Using VASP with PBE+U, we computed the maximum atomic spin moment and volume per atom of 12 crystals of three elements. The results are listed in the table.

| crystal | structure | max. spin moment of an atom (μB) | volume per atom (Å³) |
|---|---|---|---|
| LuCoF6 | P4_2/mcm | 3.3 | 11.71 |
| LaNiO3 | R-3c | 1.4 | 11.74 |
| FeWO4 | P2/c | 3.8 | 11.84 |
| V4MnO10 | C2/m | 4.6 | 12.17 |
| EuMn2C2 | Fddd | 6.6 | 12.18 |
| Mn6OF11 | Amm2 | 4.7 | 13.38 |
| Rb2V8O17 | C2/m | 1.2 | 13.69 |
| MnBi2O6 | P4_2/mnm | 3.3 | 13.70 |
| RbMn2F7 | Cmmm | 3.9 | 15.18 |
| V2Ag6O7 | P2/c | 0.0 | 15.83 |
| Gd3Fe3Pb4 | I-43d | 7.0 | 24.51 |
| Cs4CrO4 | C2/c | 2.0 | 25.65 |

At the top end, the maximum atomic spin moment of Gd3Fe3Pb4 was 7.0 μB. At the bottom end was V2Ag6O7, with a maximum atomic spin moment of 0.0 μB. Within this set of crystals, maximum atomic spin moment and volume per atom showed no clear connection. The 8 crystals that contain oxygen had a mean maximum atomic spin moment of 2.6 μB, while the mean for the remaining crystals was 5.2 μB.